# Table of surface energy, electron affinity and ionisation energy for films with (110) faces

For each of 11 films with (110) faces, the table gives the surface energy, electron affinity and ionisation energy as calculated with PBEsol+D3 in SIESTA.

| crystal | crystal structure | film | surface energy (J/m²) | electron affinity (eV) | ionisation energy (eV) |
|---|---|---|---|---|---|
| GaCuSe2(110) | I-42d | 5.9 Å | 0.67 | 4.659 | 5.3 |
| AlAs(110) | zinc blende | 22.3 Å | 1.01 | 4.370 | 5.3 |
| ZnF2(110) | rutile | 13.6 Å | 0.82 | 4.771 | 8.2 |
| ZnO(110) | zinc blende | 6.4 Å | 1.58 | 4.299 | 5.9 |
| In2Ge2O7(110) | C2/m | 5.3 Å | 1.25 | 5.850 | 7.3 |
| RbCl(110) | CsCl type | 11.0 Å | 0.39 | 0.414 | 5.1 |
| CdTe(110) | zinc blende | 9.2 Å | 0.41 | 3.722 | 5.3 |
| RbI(110) | CsCl type | 9.2 Å | 0.27 | 1.457 | 4.7 |
| Zn2CdO3(110) | Cmc2_1 | 10.1 Å | 1.43 | 4.866 | 5.8 |
| Sn2IF3(110) | Cmcm | 4.1 Å | 0.29 | 2.792 | 5.7 |
| ZnS(110) | zinc blende | 5.8 Å | 0.88 | 3.516 | 6.0 |

The surface energy ranges from 0.27 J/m² for RbI(110) to 1.58 J/m² for ZnO(110). There is a general tendency for a higher surface energy to be accompanied by a larger electron affinity. ZnO(110) is an exception: its surface energy is higher than that of ZnF2(110) (1.58 J/m² against 0.82 J/m²), yet its electron affinity is smaller (4.299 eV against 4.771 eV).